Here we summarize PBEsol calculations in VASP 6.6.1 of the volume per atom, density and formation energy for 9 crystals that contain nitrogen. The column with the mean atomic mass needs no calculation, since it follows from the formula.

| crystal | structure | volume per atom (Å³) | density (g/cm³) | mean atomic mass (u) | formation energy (eV/atom) |
|---|---|---|---|---|---|
| YSc5N6 | P-3m1 | 11.688 | 4.7 | 33 | −2.028 |
| Y2Sc2AlInN6 | Cm | 12.038 | 5.7 | 41 | −1.404 |
| GaInN2 | R-3m | 10.981 | 8.0 | 53 | 0.027 |
| InTlN2 | P3m1 | 16.430 | 8.8 | 87 | 0.393 |
| Zr2HfMoN4 | Cm | 11.472 | 9.3 | 64 | −1.319 |
| Hf2Cr3CN4 | R-3m | 9.830 | 9.8 | 58 | −0.857 |
| Hf3Nb3CN5 | P4mm | 11.035 | 11.2 | 75 | −1.472 |
| HfWN2 | C2/m | 10.749 | 15.1 | 98 | −1.023 |
| CrW7N8 | P3m1 | 9.785 | 15.4 | 91 | −0.445 |

There is a tendency for the density and the mean atomic mass to rise together, so a higher density usually comes with a higher mean atomic mass. One exception is Hf2Cr3CN4, with a density of 9.8 g/cm³ and a mean atomic mass of 58 u, compared with InTlN2, with a density of 8.8 g/cm³ and a mean atomic mass of 87 u. Its density is higher, but its mean atomic mass is lower.

The atoms of InTlN2 are heavier, yet it is the less dense of the two. The reason is that they take up more room: 16.430 Å³ per atom against 9.830 Å³ for Hf2Cr3CN4. Of all the crystals listed, CrW7N8 has the highest density (15.4 g/cm³) and YSc5N6 the lowest (4.7 g/cm³).